# Net spin moment per atom, work function and density of states near the Fermi level across films that contain cobalt

The table lists net spin moment per atom, work function and density of states near the Fermi level for 6 films that contain cobalt. All values were calculated with LDA in SIESTA. The structures were relaxed beforehand with PBEsol.

```
crystal       crystal structure                     film  net moment per atom (μB)  work function (eV)  DOS within 0.2 eV of the Fermi level (states/eV per atom)
CoPt3(111)                    –  11 Å, Co at the surface                     0.686                 5.7                                                        1.5
CoNi3(0001)            P6_3/mmc                    8.0 Å                     0.916                 5.3                                                        1.4
Co2NiPt(001)                  –   9 Å, Ni at the surface                     1.140                 4.8                                                        1.4
FeCoNi2(110)               Pmmm                    8.0 Å                     1.397                 5.2                                                        1.0
MnCo2O3(001)                  –  12 Å, Mn at the surface                     1.607                 3.8                                                        1.4
Fe2CoNi(110)               Pmmm                    8.1 Å                     1.850                 5.0                                                        1.2
```

- The net spin moment per atom of Fe2CoNi(110) is the largest here, at 1.850 μB. That of CoPt3(111) is the smallest, at 0.686 μB.
- Where the work function is larger, the net spin moment per atom is mostly smaller.
- FeCoNi2(110) and Co2NiPt(001) go against this. FeCoNi2(110) has the larger work function (5.2 eV against 4.8 eV) but the larger net spin moment per atom (1.397 μB against 1.140 μB).